# Results for crystals that contain silicon: volume per atom, formation energy and maximum atomic spin moment

For 12 crystals that contain silicon, volume per atom, formation energy and maximum atomic spin moment were calculated with PBE in VASP. The table sums up what came out. As a rule, PBE gives slightly too large volumes and therefore slightly too low densities.

| crystal | volume per atom (Å³) | formation energy (eV/atom) | max. spin moment of an atom (μB) |
|---|---|---|---|
| Mn2Ru3Si3 (Pbam) | 12.8 | −0.35 | 2.3 |
| Hf6Mn16Si7 (Fm-3m) | 13.4 | −0.46 | 1.8 |
| ZrV2Cu4Si6 (I4/mmm) | 13.5 | −0.34 | 0.0 |
| CoRh2Si4 (Pnma) | 13.7 | −0.62 | 0.0 |
| MnW4Si (P4/mcc) | 14.7 | −0.02 | 0.7 |
| HfMnSi (Pnma) | 15.1 | −0.68 | 1.7 |
| Mg8Ni3Pt3Si2 (R32) | 15.4 | −0.49 | 0.0 |
| Sc3Mn2Si3 (Cmcm) | 16.4 | −0.67 | 2.1 |
| Mg3CrAl9Si5 (P-62m) | 17.1 | −0.03 | 0.6 |
| MnSi (P6_3/mmc) | 17.1 | 0.24 | 2.6 |
| Mg2Mn6Pt4Si (Fd-3m) | 17.7 | −0.14 | 3.9 |
| Y3Co2Si2 (Pbcm) | 18.9 | −0.65 | 0.0 |

There is no obvious pattern connecting volume per atom with maximum atomic spin moment in the table. The volume per atom is largest for Y3Co2Si2, at 18.9 Å³, and smallest for Mn2Ru3Si3, at 12.8 Å³. For Hf6Mn16Si7 and ZrV2Cu4Si6 the volume per atom is almost equal (13.4 Å³ vs. 13.5 Å³), whereas the maximum atomic spin moment is clearly different (1.8 μB vs. 0.0 μB).